## Crystals of space group P3m1: volume per atom, formation energy and density

For 10 crystals of space group P3m1, the table gives the volume per atom, formation energy and density obtained from MACE-MPA-0 calculations in MACE 0.3.16. From the formula alone follows the mean atomic mass, which is therefore not a calculated quantity.

| crystal | volume per atom (Å³) | formation energy (eV/atom) | mean atomic mass (u) | density (g/cm³) |
|---|---|---|---|---|
| Mg3Zn4CdO8 | 12.798 | -1.9563 | 36 | 4.66 |
| ZnSnAsP | 24.947 | -0.1684 | 72 | 4.83 |
| Zr2NbW3N6 | 11.222 | -0.7051 | 76 | 11.23 |
| HfTi2SnO8 | 27.574 | -2.8091 | 43 | 2.61 |
| Zr2Hf2CN3 | 12.244 | -1.5106 | 74 | 10.06 |
| Co2NiSi2 | 11.947 | -0.3923 | 47 | 6.47 |
| MgHg3S3O | 23.615 | -0.5450 | 92 | 6.49 |
| Zr2NbSiC4 | 14.552 | -0.0157 | 44 | 5.01 |
| LaGdSeO2 | 19.606 | -3.2036 | 81 | 6.90 |
| HfSi5Ge3C3 | 15.003 | 0.0675 | 48 | 5.28 |

The density ranges from 2.61 g/cm³ for HfTi2SnO8 to 11.23 g/cm³ for Zr2NbW3N6. Crystals with a higher density mostly have a higher mean atomic mass as well.

An exception is Zr2NbW3N6 against MgHg3S3O: Zr2NbW3N6 has the higher density of the two (11.23 g/cm³ against 6.49 g/cm³), yet its mean atomic mass of 76 u is lower than that of MgHg3S3O (92 u). In spite of the heavier atoms of MgHg3S3O, each one takes up 23.615 Å³ against 11.222 Å³ in Zr2NbW3N6, and this makes MgHg3S3O the less dense crystal. Co2NiSi2 and MgHg3S3O have nearly the same density (6.47 g/cm³ and 6.49 g/cm³) but clearly different mean atomic masses: 47 u and 92 u. The 3 crystals that contain zirconium have a mean density of 8.77 g/cm³, the others one of 5.32 g/cm³.